# Calculated volume per atom and density of crystals of space group R-3m

Calculations with PBEsol in the unnamed plane-wave code gave the volume per atom and density of 11 crystals of space group R-3m, which are listed in the table.

| crystal | volume per atom (Å³) | density (g/cm³) |
|---|---|---|
| CoIr3W2 | 14.3 | 19.43 |
| NbW | 17.0 | 13.53 |
| ErTaC2 | 12.4 | 12.49 |
| HfNi3 | 12.4 | 11.84 |
| TaCrN2 | 9.4 | 11.50 |
| AgMo | 15.8 | 10.70 |
| TaNb3N4 | 10.5 | 10.19 |
| ZrCu | 17.4 | 7.39 |
| YNbC2 | 12.9 | 6.63 |
| Ti4NbN5 | 9.5 | 6.17 |
| NbNiSi4 | 14.6 | 4.99 |

Across the entries, the volume per atom and the density varied without a clear pattern between them. Densities followed from the mean atomic mass (u) over the volume per atom (Å³). A factor of 1.6605 converted the result to g/cm³. Of all entries, ZrCu gave the largest volume per atom (17.4 Å³) and TaCrN2 the smallest (9.4 Å³). The 3 crystals that contain nitrogen had a mean volume per atom of 9.8 Å³. The others had a mean of 14.6 Å³.